Band gap, work function, surface energy and density of states near the Fermi level of films that contain magnesium

Below are 10 films that contain magnesium with their band gap, work function, surface energy and density of states near the Fermi level. All values were calculated with PBE using GPAW 26.7.0.

| crystal | crystal structure | film | band gap (eV) | work function (eV) | surface energy (J/m²) | DOS within 0.2 eV of the Fermi level (states/eV per atom) |
|---|---|---|---|---|---|---|
| MgAu(110) | CsCl type | 4.7 Å | 0.000 | 3.878 | 0.81 | 0.5 |
| MgCd(110) | Pmma | 8.2 Å | 0.000 | 3.818 | 0.52 | 0.4 |
| MgHg2(110) | I4/mmm | 8.3 Å | 0.000 | 4.022 | 0.29 | 0.4 |
| MgAl2(010) | Cmmm | 12.6 Å | 0.000 | 3.855 | 0.77 | 0.5 |
| Mg5Au(10-10) | R32 | 4.6 Å | 0.000 | 3.522 | 0.76 | 0.5 |
| SrMg2(10-10) | P6_3/mmc | 5.6 Å | 0.000 | 2.661 | 0.56 | 0.8 |
| MgW(100) | Cmmm | 10.1 Å | 0.000 | 3.570 | 1.83 | 0.9 |
| MgMn2Ir(100) | Ama2 | 6.7 Å | 0.000 | 4.191 | 1.41 | 1.0 |
| YMg(110) | CsCl type | 8.1 Å | 0.000 | 3.561 | 0.95 | 1.3 |
| MgPb(001) | C2/m | 16.1 Å | 0.000 | 3.954 | 0.35 | 0.4 |

As a tendency, a higher surface energy goes with a higher density of states near the Fermi level. MgAu(110) and SrMg2(10-10) run against this: MgAu(110) has the higher surface energy (0.81 J/m² against 0.56 J/m²), yet its density of states near the Fermi level is lower, 0.5 states/eV per atom against 0.8 states/eV per atom. MgW(100) and YMg(110) also run against the tendency. The surface energy of MgW(100) is higher (1.83 J/m² versus 0.95 J/m²), but its density of states near the Fermi level is lower than that of YMg(110) (0.9 states/eV per atom versus 1.3 states/eV per atom). Values of surface energy range from 0.29 J/m² for MgHg2(110) to 1.83 J/m² for MgW(100).